This brief collects calculated values of effective electron mass, density and band gap for 17 crystals of space group Cmcm. All calculations were done with r2SCAN in VASP 6.6.1.

```
crystal    electron mass (mₑ)  density (g/cm³)  band gap (eV)
CsAg2I2Br               0.347            4.741           2.74
CsLi2Cl3                0.451            2.626           6.29
MgSiO3                  0.393            4.114           6.02
SrTlI3                  0.517            5.101           3.80
CsAu2Cl3                0.690            5.757           2.23
BaSrZr2O6               0.599            5.793           3.94
BiSbSe4                 0.968            5.124           0.50
K2CuSb                  0.429            3.367           1.34
TlCu2Br3                0.550            5.816           2.11
BaSO4                   0.507            3.825           6.37
VMnCuO4                 3.457            4.844           1.04
CsCuS2                  0.924            3.065           1.14
ZnPtO3                  0.945            9.921           1.52
AlIn3Te4                0.620            5.514           0.51
TaFeO4                  1.588            6.407           0.93
BiCN2F                  0.531            6.940           1.79
BaNiO2                  1.454            6.035           0.79
```

At 6.37 eV, the band gap of BaSO4 is the largest in the set. At the other end is BiSbSe4, with 0.50 eV. Crystals with a larger band gap tend to have a smaller effective electron mass. For BaSrZr2O6 and K2CuSb, the relation is reversed. The band gap of BaSrZr2O6 is larger (3.94 eV against 1.34 eV), but its effective electron mass is larger (0.599 mₑ against 0.429 mₑ).

These results say nothing about whether each crystal can actually be made. Some are known only from calculations.